We start from 10 crystals of three elements. For each of them the table gives the minimum direct gap and effective electron mass, calculated at the PBE level with VASP.

```
crystal    structure  minimum direct gap (eV)  electron mass (mₑ)
KCO2            Pbam                     2.75                1.48
ZrSi3O8         Fmm2                     4.85                0.73
AlNO4         P6_3mc                     4.28                0.72
NaLuS2          R-3m                     3.24                0.53
Ca4Al6O13      I-43m                     3.97                0.46
ZrSO          P4/nmm                     0.79                0.43
YAl5N6          P3m1                     2.66                0.37
GaAl3N4           Cm                     3.35                0.27
Cd6Te5S           Cm                     0.43                0.06
Ga3As2P         Imm2                     0.58                0.04
```

- Compare the effective electron mass with the minimum direct gap: where one is larger, the other is usually larger too.
- KCO2 and Ca4Al6O13 go against this. The effective electron mass is larger for KCO2 (1.48 mₑ) than for Ca4Al6O13 (0.46 mₑ), whereas the minimum direct gap of KCO2, 2.75 eV, is smaller than that of Ca4Al6O13, 3.97 eV.
- Another case that goes against the trend involves ZrSO and GaAl3N4. Although the effective electron mass of ZrSO (0.43 mₑ) is larger than that of GaAl3N4 (0.27 mₑ), the minimum direct gap of ZrSO (0.79 eV) is smaller than that of GaAl3N4 (3.35 eV).